**Films with (11-20) faces: mean nearest-neighbour distance and surface energy**

I run SevenNet-0 calculations in SevenNet for 8 films with (11-20) faces, and the table shows the resulting mean nearest-neighbour distance and surface energy.

| crystal | crystal structure | film | mean nearest-neighbour distance (Å) | surface energy (J/m²) |
|---|---|---|---|---|
| TiSiC2(11-20) | P6_3mc | 6.4 Å | 1.869 | 2.3 |
| VCrMo2N4(11-20) | P-3m1 | 7.0 Å | 1.982 | 1.6 |
| LaY3O6(11-20) | P3m1 | 7.4 Å | 2.210 | 1.1 |
| LiBiO3(11-20) | R-3c | 10.8 Å | 1.976 | 0.9 |
| CrSb(11-20) | NiAs type | 4.0 Å | 2.606 | 0.7 |
| AlGaIn3P5(11-20) | R3m | 8.1 Å | 2.428 | 0.5 |
| GaInSbP(11-20) | P3m1 | 8.4 Å | 2.528 | 0.2 |
| CdHgS2(11-20) | R3m | 4.2 Å | 2.480 | 0.2 |

I see a tendency for the mean nearest-neighbour distance to be smaller in crystals whose surface energy is higher. Against this tendency, CrSb(11-20) has a higher surface energy than CdHgS2(11-20) (0.7 J/m² against 0.2 J/m²) and yet a larger mean nearest-neighbour distance (2.606 Å against 2.480 Å). TiSiC2(11-20) has the smallest mean nearest-neighbour distance, 1.869 Å, and CrSb(11-20) the largest, 2.606 Å.